Maximum zone-centre phonon frequency without LO shift and entropy at 298 K in crystals that contain cadmium

For 15 crystals that contain cadmium, the maximum zone-centre phonon frequency without LO shift and entropy at 298 K given below were obtained from PET-OMAD-S calculations performed in UPET 0.3.1.

| crystal | max. phonon at Γ, no LO shift (cm⁻¹) | entropy at 298 K (J/(K·mol of atoms)) |
|---|---|---|
| YCd (CsCl type) | 127.17 | 45.8 |
| ZnCd3Te4 (P-4m2) | 178.17 | 45.8 |
| CdPb2SeS2 (P-3m1) | 224.99 | 45.2 |
| ZnCd2Te3 (I-4m2) | 177.05 | 45.2 |
| ZnCdTe2 (P3m1) | 176.04 | 44.5 |
| CaCd (CsCl type) | 150.73 | 44.3 |
| Cd3Pd2 (P-3m1) | 187.12 | 43.3 |
| BeCd2Te2S (I-4m2) | 455.16 | 37.0 |
| CsCdF3 (cubic perovskite) | 375.55 | 37.0 |
| LiCdAs (half-Heusler) | 258.09 | 35.1 |
| BeCdTeSe (Pmm2) | 467.26 | 34.9 |
| In2CdS4 (I-4) | 317.98 | 34.5 |
| LiMgCdPd (F-43m) | 348.09 | 33.4 |
| Zn3CdO4 (Cm) | 526.81 | 24.9 |
| CdSnO3 (R-3) | 588.21 | 22.6 |

The data show a tendency for the entropy at 298 K to be lower in crystals whose maximum zone-centre phonon frequency without LO shift is higher. Comparing ZnCd3Te4 with CaCd gives a counterexample. The maximum zone-centre phonon frequency without LO shift of ZnCd3Te4 (178.17 cm⁻¹) exceeds that of CaCd (150.73 cm⁻¹), while the entropy at 298 K of ZnCd3Te4 (45.8 J/(K·mol of atoms)) is higher than that of CaCd (44.3 J/(K·mol of atoms)).